Crystals of space group P4/mmm: elastic constant C12, transverse speed of sound and density

This data set holds 18 crystals of space group P4/mmm with their elastic constant C12, transverse speed of sound and density, all calculated with PET-OMat-S using UPET.

```
crystal    C12 (GPa)  transverse speed of sound (km/s)  density (g/cm³)
Sr2NbAlO6      86.75                              4.49             5.21
Sr2MnFeO6      68.75                              4.00             5.37
Sn2TeS         52.36                              1.91             5.63
ScAgSe2        59.50                              1.88             5.99
Ba2ScTaO6      85.18                              3.64             6.87
Al5Co4Pt       91.40                              3.43             7.68
Fe6CoNi        68.15                              3.07             8.15
Fe5Co3Ni2     132.22                              2.76             8.32
Nb2MnFe       132.43                              2.84             8.49
NbZnNi2       119.18                              2.86             8.65
FeCo2Cu       132.57                              2.97             8.72
HfNbC2        169.75                              4.16            10.28
ZnRu2Sn       135.69                              2.66            10.46
Ni6PdPt       159.60                              2.74            11.25
HfAlPd6       136.40                              2.44            11.30
WMo3          200.91                              3.14            12.33
TaCo2Rh       196.49                              3.24            12.84
FeNiAu2       111.29                              1.57            14.28
```

The density was highest for FeNiAu2 and lowest for Sr2NbAlO6, with values of 14.28 g/cm³ and 5.21 g/cm³. A higher elastic constant C12 tended to go with a higher density in this table. An example that did not follow was HfNbC2 against FeNiAu2. The elastic constant C12 was 169.75 GPa for HfNbC2 and 111.29 GPa for FeNiAu2, yet the density of HfNbC2 (10.28 g/cm³) was lower than that of FeNiAu2 (14.28 g/cm³).